### Minimum optical phonon frequency and Young's modulus for a set of crystals of space group Imm2

The table below lists the minimum optical phonon frequency and Young's modulus of 11 crystals of space group Imm2, which we calculate with PBEsol in the unnamed code. We take the mean atomic mass directly from the formula rather than from the calculations.

```
crystal,min. optical phonon at Γ (cm⁻¹),Young's modulus (GPa),mean atomic mass (u)
Ga3As2P,75.84,115.1,65.0
Ga2InAsP2,64.60,104.6,65.2
ZnCdHgSe3,26.72,48.6,102.5
MgCdHg3S5,24.48,45.4,89.9
Ga2InAs3,56.82,88.6,79.8
Al2Ga2InN5,100.14,239.6,37.8
TiTaVC3,178.47,530.1,52.6
Zn4CdTe4Se,40.11,58.3,96.3
Zn3Hg2Se5,24.55,58.5,99.2
Ga2In3N5,81.05,179.9,55.4
SiGeSnPbO8,65.76,240.2,46.2
```

Where the Young's modulus is higher, the minimum optical phonon frequency is mostly higher too. An exception is SiGeSnPbO8: its Young's modulus of 240.2 GPa is higher than that of Ga2In3N5 (179.9 GPa), while its minimum optical phonon frequency of 65.76 cm⁻¹ is lower than that of Ga2In3N5 (81.05 cm⁻¹).